**Computed distance to the site's neighbours and change in volume per atom for point defects in crystals that contain sulfur**

This report covers 10 point defects in crystals that contain sulfur. Their distance to the site's neighbours and change in volume per atom were obtained from PBE calculations carried out in VASP 6.6.1 and are given in the following table.

| crystal | crystal structure | defect | mean distance to neighbours (Å) | change in volume (%) |
|---|---|---|---|---|
| SnPbSeS | Pmm2 | 12.5% Ga | 2.9868 | -1.823 |
| Pb5Se4S | Immm | 25% P | 2.9625 | -3.775 |
| SnPb2S3 | P-3m1 | Au-doped, cell of 24 atoms | 2.8869 | -0.863 |
| Cd2HgSeS2 | P3m1 | 25% In | 2.6698 | 2.833 |
| Zn2Hg2SeS3 | P3m1 | Cd-doped, cell of 48 atoms | 2.6206 | 0.993 |
| PdPtS2 | Pmm2 | In-doped, cell of 24 atoms | 2.6202 | 3.092 |
| CuAgS | Pnma | 12.5% Cd | 2.5926 | 4.515 |
| Hf2TeS3 | Ima2 | Al-doped, cell of 24 atoms | 2.4559 | -1.976 |
| ZnHgS2 | P3m1 | P-doped, cell of 36 atoms | 2.4221 | -0.097 |
| CdNiS2 | P3m1 | 11.1% Ga | 2.3114 | -1.400 |

For these crystals, distance to the site's neighbours and change in volume per atom appear to vary independently of each other. For the 3 entries that contain lead, the mean distance to the site's neighbours amounts to 2.9454 Å, as against 2.5275 Å for the remainder. The values of distance to the site's neighbours are bounded by those of SnPbSeS with 12.5% Ga and CdNiS2 with 11.1% Ga, at 2.9868 Å and 2.3114 Å respectively.